Below are calculated values for 7 crystals that contain yttrium. The table gives the volumes per atom, computed with PBE in the unnamed code. The mean atomic mass is not a result of the calculations. It follows from the formula.

```
crystal            volume per atom (Å³)  mean atomic mass (u)
YRh4Ru2 (I4/mmm)                  15.97                100.38
YF5 (P4/mmm)                      17.05                 30.65
YPt4 (P-3m1)                      17.31                173.85
Y2SiO (P6/mmm)                    22.53                 55.47
Y3Ir (Cu3Au type)                 24.32                114.73
Y3N2 (P6/mmm)                     25.69                 58.95
Ca7Y (P-4m2)                      40.77                 46.18
```

At the top of the range in volume per atom is Ca7Y, with 40.77 Å³. At the bottom is YRh4Ru2, with 15.97 Å³. The volume per atom does not follow the mean atomic mass in any clear way here.